Computed formation energy, volume per atom and density of states near the Fermi level across crystals of space group R-3m

We ran vdW-DF-cx calculations in SIESTA 5.4.2 for 14 crystals of space group R-3m, and the table shows the resulting formation energy, volume per atom and density of states near the Fermi level. No calculation was needed for the mean atomic mass, because it is set by the formula of each crystal.

```
crystal     formation energy (eV/atom)  mean atomic mass (u)  volume per atom (Å³)  DOS within 0.2 eV of the Fermi level (states/eV per atom)
Hf3TaN4                        -1.9331                  96.6                11.329                                                        0.3
TlCuF4                         -1.6142                  57.3                13.238                                                        0.7
Hf3RuN4                        -1.6054                  86.6                11.038                                                        0.2
ZrTa2Nb2N5                     -1.5222                  70.9                10.908                                                        0.4
TiTa2Nb2N5                     -1.5221                  66.6                10.443                                                        0.5
HfTa2Nb2N5                     -1.5022                  79.6                10.840                                                        0.4
Lu4Ag2AuIr                     -0.6496                 163.1                20.463                                                        0.6
Lu4Ag2AuRu                     -0.5150                 151.7                20.426                                                        0.6
ZnPd                           -0.3950                  85.9                14.149                                                        0.4
HgZnTe2                        -0.1398                 130.3                25.638                                                        0.5
GaInAs2                        -0.0642                  83.6                21.422                                                        0.6
CuIr                            0.1215                 127.9                13.042                                                        1.2
RuMo                            0.1302                  98.5                14.524                                                        1.0
CrAlC                           0.5015                  30.3                10.391                                                        0.8
```

The highest density of states near the Fermi level in this set belongs to CuIr (1.2 states/eV per atom). The lowest belongs to Hf3RuN4 (0.2 states/eV per atom). Crystals with a higher density of states near the Fermi level tend to have a higher formation energy as well, though not in every case. One exception is TlCuF4. Its density of states near the Fermi level is higher than that of ZnPd (0.7 states/eV per atom against 0.4 states/eV per atom), yet its formation energy is lower (-1.6142 eV/atom against -0.3950 eV/atom). The mean density of states near the Fermi level is 0.3 states/eV per atom for the 3 crystals that contain hafnium and 0.7 states/eV per atom for all the others.